Calculations with r2SCAN in the unnamed plane-wave code were carried out for 17 point defects in crystals that contain aluminium, and the resulting change in volume per atom and density of states near the Fermi level are tabulated below.

```
crystal,crystal structure,defect,change in volume (%),DOS within 0.4 eV of the Fermi level (states/eV per atom)
AlRu,CsCl type,"Re-doped, cell of 32 atoms",0.6,0.646
AlSi2O6,C222,"Ge-doped, cell of 36 atoms",-0.7,0.553
AlTlNi6N2,P4/mmm,16.7% Zn,6.6,0.541
Al3NiCuPt,R3m,25% Pb,3.8,0.451
SrCaZr2Al8,R3m,"Ti-doped, cell of 48 atoms",-0.5,0.447
Ti2Al9Ni2Cu2,P3m1,25% Co,-0.1,0.432
MnAlGe,P4/nmm,"Ni-doped, cell of 24 atoms",-1.5,0.400
Al,fcc,"Bi-doped, cell of 36 atoms",3.3,0.368
Nb2AlC,P6_3/mmc,12.5% Sn,1.1,0.351
TiAlCo2,Heusler,"Ge-doped, cell of 32 atoms",0.1,0.333
AlPd,P2_13,"Pt-doped, cell of 32 atoms",0.0,0.258
ZrAl3,I4/mmm,"Pb-doped, cell of 40 atoms",1.5,0.258
Al4Ni3,C2/m,8.33% Pd,1.5,0.247
AlCu,C2/m,"Ni-doped, cell of 30 atoms",-0.5,0.196
TaAl3,I4/mmm,"V-doped, cell of 36 atoms",-0.8,0.172
AlAs,NiAs type,"Si-doped, cell of 36 atoms",-0.2,0.161
NbAl3,I4/mmm,"Sn-doped, cell of 36 atoms",1.3,0.152
```

The change in volume per atom ranges from −1.5 % for Ni-doped MnAlGe to 6.6 % for AlTlNi6N2 with 16.7% Zn. The density of states near the Fermi level and the change in volume per atom appear to vary independently of each other in this set. The table may be divided into the 4 crystals that contain nickel and the others. The mean change in volume per atom is 2.9 % in the first group and 0.3 % in the second.